### Results for crystals of space group Im-3m: net spin moment per atom and formation energy

Listed in the table are the net spin moment per atom and formation energy of 10 crystals of space group Im-3m, computed with PBE using the VASP 6.6.1 code. The mean atomic mass was not obtained from the calculations but simply worked out from each formula.

| crystal | net moment per atom (μB) | formation energy (eV/atom) | mean atomic mass (u) |
|---|---|---|---|
| Hf4Fe7Ge6 | 0.282 | −0.453 | 90.6 |
| Sc4Co7Ge6 | 0.000 | −0.607 | 60.5 |
| Cr4Ir7Ge6 | 0.801 | −0.154 | 117.0 |
| Lu3Ni6Si2 | 0.000 | −0.705 | 84.8 |
| Al4Co3Ni | 0.119 | −0.608 | 42.9 |
| Cr4Ir7Si6 | 0.729 | −0.410 | 101.3 |
| Ta4Co7P6 | 0.221 | −0.537 | 77.8 |
| Sc4Ga6Ni7 | 0.000 | −0.587 | 59.4 |
| Co3NiPt4 | 1.024 | 0.062 | 127.0 |
| Cr4Ir7Sn6 | 0.824 | 0.071 | 133.3 |

A higher formation energy and a larger net spin moment per atom tend to go together in these crystals, even if not every crystal fits the pattern. Sc4Ga6Ni7 and Al4Co3Ni are an example that does not fit. Although the formation energy of Sc4Ga6Ni7 is higher (−0.587 eV/atom, versus −0.608 eV/atom for Al4Co3Ni), its net spin moment per atom is smaller (0.000 μB, versus 0.119 μB).